Comparing maximum atomic spin moment and substitution energy among point defects in crystals that contain oxygen

Here we look at 12 point defects in crystals that contain oxygen. Their maximum atomic spin moment and substitution energy, as listed below, are results of calculations with PBE, performed in VASP.

| crystal | crystal structure | defect | max. spin moment of an atom (μB) | substitution energy (eV) |
|---|---|---|---|---|
| TiMn2SnO6 | R3 | In-doped, cell of 40 atoms | 4.39 | 4.5 |
| BaTiO3 | R3m | Fe-doped, cell of 35 atoms | 3.11 | 6.6 |
| LiMnCoO4 | Imma | Fe-doped, cell of 28 atoms | 2.76 | 1.7 |
| MgGe2O5 | Pc | N-doped, cell of 32 atoms | 0.54 | 4.5 |
| Ba2NaCu2AgO4 | P-1 | Pd-doped, cell of 30 atoms | 0.53 | 1.0 |
| Al2O3 | R-3 | N-doped, cell of 40 atoms | 0.50 | 5.5 |
| Ba4Ti2PtO10 | Cmce | Nb-doped, cell of 34 atoms | 0.48 | 1.4 |
| SnSO | P2_13 | N-doped, cell of 48 atoms | 0.46 | 4.0 |
| ZnCdO2 | R3m | N-doped, cell of 28 atoms | 0.41 | 4.6 |
| SiO2 | I-4 | B-doped, cell of 36 atoms | 0.23 | 4.1 |
| Si2N2O | Cmc2_1 | F-doped, cell of 30 atoms | 0.15 | 3.7 |
| MgSiO3 | Imm2 | B-doped, cell of 30 atoms | 0.14 | 4.9 |

For the crystals listed, substitution energy and maximum atomic spin moment appear to be unrelated. Among these crystals, the substitution energy is highest for Fe-doped BaTiO3 and lowest for Pd-doped Ba2NaCu2AgO4, with values of 6.6 eV and 1.0 eV respectively.